For this sheet I ran SevenNet-0 calculations in SevenNet 0.13.0 on 18 crystals that contain molybdenum. The table gives the resulting density and volume per atom. The mean atomic mass is not a result of my calculations. It follows directly from the formula.

| crystal | mean atomic mass (u) | density (g/cm³) | volume per atom (Å³) |
|---|---|---|---|
| MoO3 (P4/nmm) | 36 | 4.0 | 14.8 |
| NbMoO5 (Amm2) | 38 | 4.5 | 14.2 |
| CrMo2SiN4 (P-3m1) | 41 | 7.2 | 9.4 |
| ZnMoN2 (P6_3/mmc) | 47 | 8.1 | 9.7 |
| CrMo3N4 (P2/m) | 49 | 8.4 | 9.8 |
| Nb2Mo2CN3 (P2/m) | 54 | 8.3 | 10.8 |
| ZrFe3Mo3Si6 (Cmm2) | 55 | 6.4 | 14.3 |
| Hf2TiMoSi8 (P2) | 60 | 6.7 | 15.0 |
| WMo3N4 (P-6m2) | 66 | 10.7 | 10.2 |
| Mo2C (Fd-3m) | 68 | 8.9 | 12.7 |
| Mo6PbS8 (R-3) | 69 | 6.0 | 19.2 |
| Al2Mo5 (R-3m) | 76 | 8.1 | 15.6 |
| W2Mo2Si5Ge3 (Pm) | 76 | 8.9 | 14.3 |
| MoGe (P2_13) | 84 | 8.9 | 15.7 |
| Ru3Mo2 (P-3m1) | 99 | 11.1 | 14.8 |
| WMo3 (Cmmm) | 118 | 12.2 | 16.0 |
| WMo (R-3m) | 140 | 14.2 | 16.3 |
| W7Mo (C2/m) | 173 | 17.7 | 16.2 |

Crystals with a higher mean atomic mass mostly have a larger volume per atom as well. Not every pair follows this. For WMo3N4 the mean atomic mass is 66 u and for MoO3 it is 36 u, so WMo3N4 has the higher mean atomic mass, yet the volume per atom of WMo3N4, 10.2 Å³, is smaller than that of MoO3, 14.8 Å³.

I find the largest volume per atom for Mo6PbS8 (19.2 Å³) and the smallest for CrMo2SiN4 (9.4 Å³). Nearly the same mean atomic mass does not mean the same volume per atom here: Mo2C has 68 u and 12.7 Å³, Mo6PbS8 has 69 u and 19.2 Å³.